The lattice parameter a, band gap and formation energy in this table belong to 8 crystals of space group P3m1 and result from calculations with vdW-DF-cx in VASP.

| crystal | a (Å) | band gap (eV) | formation energy (eV/atom) |
|---|---|---|---|
| AlIn2BN4 | 3.1990 | 0.597 | -0.289 |
| AlGaBP3 | 3.6508 | 0.961 | -0.257 |
| TaWN2 | 3.0251 | 0.000 | -0.499 |
| Zr2SeS3 | 3.5695 | 0.000 | -1.439 |
| AlWN2 | 2.9723 | 0.000 | -0.746 |
| Nb2CoNi2Si4 | 3.7289 | 0.000 | -0.226 |
| CoNi2W2Si4 | 3.7182 | 0.000 | -0.048 |
| InAlN2 | 3.3112 | 0.922 | -0.687 |

Sort the table by lattice parameter a, and the formation energy mostly increases along with it. Compare Zr2SeS3 and TaWN2: the lattice parameter a is 3.5695 Å for Zr2SeS3 and 3.0251 Å for TaWN2, while the formation energy is -1.439 eV/atom and -0.499 eV/atom. So Zr2SeS3 has the larger lattice parameter a but a lower formation energy. The 4 crystals that contain nitrogen have a mean lattice parameter a of 3.1269 Å. The others average 3.6669 Å. The lattice parameter a ranges from 2.9723 Å for AlWN2 up to 3.7289 Å for Nb2CoNi2Si4.